The table below lists maximum gap near the Fermi level and maximum atomic spin moment for 14 point defects in crystals that contain germanium, calculated with LDA in Quantum ESPRESSO.

\begin{tabular}{lrrrr}
\hline
crystal & crystal structure & defect & max. gap near the Fermi level (eV) & max. spin moment of an atom (μB) \\
\hline
Zr2SiGeO8 & I-4 & V-doped, cell of 24 atoms & 1.67 & 0.80 \\
Ge2SiN4 & Pm & Ge vacancy (site 3 of 4), cell of 27 atoms & 2.40 & 0.66 \\
Si3Ge3N8 & Pm & C-doped, cell of 28 atoms & 2.85 & 0.38 \\
Si5GeN8 & I-4 & Si vacancy (site 2 of 2), cell of 55 atoms & 2.98 & 0.34 \\
Ge3N4 & P31c & N interstitial, cell of 29 atoms & 1.18 & 0.33 \\
ZrGeO4 & F222 & As-doped, +1.5\% biaxial strain in the (110) plane, cell of 30 atoms & 1.19 & 0.31 \\
MgGeN2 & Pna2\_1 & Mg vacancy, cell of 31 atoms & 2.54 & 0.28 \\
SiGeO4 & Pc & B-doped, cell of 24 atoms & 4.25 & 0.21 \\
Na4SiGeO6 & Cm & Na vacancy (site 2 of 4), cell of 23 atoms & 3.55 & 0.18 \\
Mg2TiGeO6 & R3 & Mg vacancy (site 1 of 2), cell of 39 atoms & 3.26 & 0.18 \\
Si2GeO6 & C2 & In-doped, cell of 36 atoms & 4.29 & 0.11 \\
Si2GeN4 & Pm & N vacancy (site 2 of 8), cell of 27 atoms & 1.45 & 0.08 \\
Mg2SiGeN4 & Pc & N vacancy (site 4 of 4), cell of 31 atoms & 1.99 & 0.06 \\
Zn2GeSnO6 & R3 & 12.5\% Li & 2.21 & 0.04 \\
\hline
\end{tabular}

The largest maximum atomic spin moment in the table belongs to V-doped Zr2SiGeO8 (0.80 μB), the smallest to Zn2GeSnO6 with 12.5% Li (0.04 μB). There is no clear link between maximum atomic spin moment and maximum gap near the Fermi level in this set.